### Work function and density of states near the Fermi level of films with (11-20) faces that contain carbon

For 10 films with (11-20) faces that contain carbon, the work function and density of states near the Fermi level below were calculated with PBEsol using SIESTA.

| crystal | crystal structure | film | work function (eV) | DOS within 0.2 eV of the Fermi level (states/eV per atom) |
|---|---|---|---|---|
| Si2GeC(11-20) | P3m1 | 3.5 Å | 4.48 | 0.18 |
| Si3GeSn2C4(11-20) | R3m | 6.8 Å | 4.45 | 0.18 |
| W2SiC(11-20) | P-6m2 | 8.9 Å | 4.25 | 0.41 |
| TaNbC2(11-20) | P-6m2 | 7.4 Å | 3.86 | 0.54 |
| TiTaC2(11-20) | R-3m | 7.7 Å | 3.79 | 0.34 |
| TaSiC2(11-20) | P6_3mc | 6.4 Å | 3.78 | 0.27 |
| Ta2C(11-20) | – | 8 Å, Ta at the surface | 3.44 | 0.83 |
| Ta6Nb4C5(11-20) | – | 8 Å, Nb at the surface | 3.20 | 0.80 |
| ZrHfC2(11-20) | R-3m | 4.9 Å | 3.17 | 0.48 |
| Y2SeC(11-20) | R-3m | 5.6 Å | 2.76 | 0.56 |

The work function is largest for Si2GeC(11-20) and smallest for Y2SeC(11-20), at 4.48 eV and 2.76 eV. As a rule, the density of states near the Fermi level is lower where the work function is larger. Against this, W2SiC(11-20) has a larger work function than TaSiC2(11-20) (4.25 eV against 3.78 eV) but a higher density of states near the Fermi level (0.41 states/eV per atom against 0.27 states/eV per atom).